## Calculated density and mean nearest-neighbour distance of crystals of space group P6_3/mmc

Below are the density and mean nearest-neighbour distance of 12 crystals of space group P6_3/mmc. They were calculated, not measured. The method was PBEsol, and the program was GPAW 26.7.0. The column of mean atomic mass was not calculated. It is derived from each formula.

```
crystal  density (g/cm³)  mean atomic mass (u)  mean nearest-neighbour distance (Å)
BaTl2               9.18                182.03                                 3.23
K5AuP2              2.99                 56.80                                 2.91
ZrCd2               8.62                105.35                                 2.90
ScNb2               6.84                 76.92                                 2.78
Sc2InC              5.00                 54.19                                 2.50
NbCo2               9.49                 70.26                                 2.48
SiGe                3.91                 50.36                                 2.37
Al5Co2              4.43                 36.11                                 2.37
Ba3ReH7             5.13                 55.02                                 2.10
Ti2TaC2             8.00                 60.14                                 2.10
RuB2                7.75                 40.90                                 1.96
SrReH9              4.88                 25.72                                 1.77
```

No crystal in the table exceeds the mean nearest-neighbour distance of BaTl2, which is 3.23 Å. None falls below that of SrReH9, which is 1.77 Å. Crystals with a higher mean atomic mass mostly have a larger mean nearest-neighbour distance as well. Ti2TaC2 and Sc2InC go against this tendency. Ti2TaC2 has the higher mean atomic mass, 60.14 u against 54.19 u. Yet its mean nearest-neighbour distance is smaller, 2.10 Å against 2.50 Å.